**Calculation record: elastic constant C12, longitudinal speed of sound and shear modulus of crystals of space group P-43m**

Listed below are 6 crystals of space group P-43m with their elastic constant C12, longitudinal speed of sound and shear modulus, calculated in UPET at the PET-MAD-S 1.6 level.

```
crystal	C12 (GPa)	longitudinal speed of sound (km/s)	shear modulus (GPa)
InB3N4	198.8	9.4	131.47
InB3As4	67.5	5.9	65.33
Zn4SeS3	57.5	5.1	32.99
Ga4Sb3P	39.7	4.3	32.14
LiBF4	29.0	5.2	21.73
Cs4SnS4	7.9	2.7	8.94
```

The sequence of crystals by shear modulus matches their sequence by elastic constant C12 entry for entry. In the table, the elastic constant C12 of InB3N4 (198.8 GPa) is the highest, and that of Cs4SnS4 (7.9 GPa) the lowest. For the 3 crystals that contain boron, the mean elastic constant C12 is 98.4 GPa. The remaining entries average 35.0 GPa.